Below you will find 12 crystals that contain arsenic, together with their minimum direct gaps. These numbers were calculated using VASP 6.6.1 and optB88-vdW. These calculations start from crystal structures that had been relaxed with another method, namely PBE. The mean atomic mass is included for comparison. It follows from the formula rather than from the calculations.

\begin{tabular}{lrrr}
\hline
crystal & structure & minimum direct gap (eV) & mean atomic mass (u) \\
\hline
Ta2NbAsO10 & Amm2 & 3.2 & 49.27 \\
Ga3AsP2 & I-4m2 & 0.9 & 57.67 \\
Ga5AsP4 & Imm2 & 1.1 & 54.74 \\
Al7Sb3As4 & R3m & 0.5 & 60.99 \\
Al2Ga3InAs6 & C2 & 0.4 & 68.96 \\
Sc2AsPO8 & I-4m2 & 3.8 & 26.98 \\
TaPb2AsO6 & Fm-3m & 1.2 & 76.63 \\
NbAsO5 & Cc & 1.9 & 35.40 \\
Al5AsP4 & Imm2 & 1.5 & 33.37 \\
Al3AsP2 & I-4m2 & 2.0 & 36.30 \\
TaAsO4 & Cmmm & 1.3 & 53.31 \\
Al3GaInAs5 & R3m & 0.2 & 64.01 \\
\hline
\end{tabular}

- The mean atomic mass and the minimum direct gap tend to move in opposite directions in this table, although not without exception.
- Not every pair follows this. The minimum direct gap of Ta2NbAsO10 (3.2 eV) is larger than that of Al5AsP4 (1.5 eV), even though Ta2NbAsO10 has a higher mean atomic mass, 49.27 u against 33.37 u.
- Splitting the table in two is useful here: the 5 crystals that contain oxygen average 2.3 eV in minimum direct gap, and the others average 0.9 eV.

Calculations of this kind do not tell us whether all of these crystals can actually be made, and some exist only on paper.